# Calculated minimum direct gap, effective electron mass, maximum zone-centre phonon frequency without LO shift and mean nearest-neighbour distance for crystals of three elements

The table below covers 12 crystals of three elements. The minimum direct gap, effective electron mass, maximum zone-centre phonon frequency without LO shift and mean nearest-neighbour distance in it were calculated with PBEsol, using Quantum ESPRESSO.

```
crystal     structure  minimum direct gap (eV)  electron mass (mₑ)  max. phonon at Γ, no LO shift (cm⁻¹)  mean nearest-neighbour distance (Å)
Cs2ClF           R-3m                      5.1               0.400                                   173                               3.1212
Al3BN4          P-43m                      3.2               0.461                                   761                               1.7352
KTlBr2          P-3m1                      3.1               0.371                                   126                               3.2704
CdCN2            R-3m                      2.4               0.696                                  2050                               1.5164
GeSb2O6         P-31m                      1.9               0.470                                   621                               2.0516
NaBiS2           R-3m                      1.5               0.234                                   253                               2.8424
B4PN3              Pm                      1.5               0.424                                  1079                               1.6233
Al4As3P          Pmm2                      1.3               0.300                                   412                               2.4160
GaBP2             R3m                      1.2               0.313                                   723                               2.0675
Rb2PtC2         P-3m1                      1.0               0.271                                  1805                               2.1538
TiGaAu   half-Heusler                      0.9               0.691                                   230                               2.6059
NaTlO2           R-3m                      0.7               0.228                                   422                               2.3438
```

For maximum zone-centre phonon frequency without LO shift, the two ends are CdCN2 at 2050 cm⁻¹ and KTlBr2 at 126 cm⁻¹. Now compare maximum zone-centre phonon frequency without LO shift with mean nearest-neighbour distance: crystals with a higher maximum zone-centre phonon frequency without LO shift mostly have a smaller mean nearest-neighbour distance. Against the trend, Rb2PtC2 has a higher maximum zone-centre phonon frequency without LO shift than Al3BN4, 1805 cm⁻¹ against 761 cm⁻¹, and a mean nearest-neighbour distance that is larger, 2.1538 Å against 1.7352 Å. Averaged over the 3 crystals that contain nitrogen, the maximum zone-centre phonon frequency without LO shift is 1297 cm⁻¹, while the others come to 529 cm⁻¹.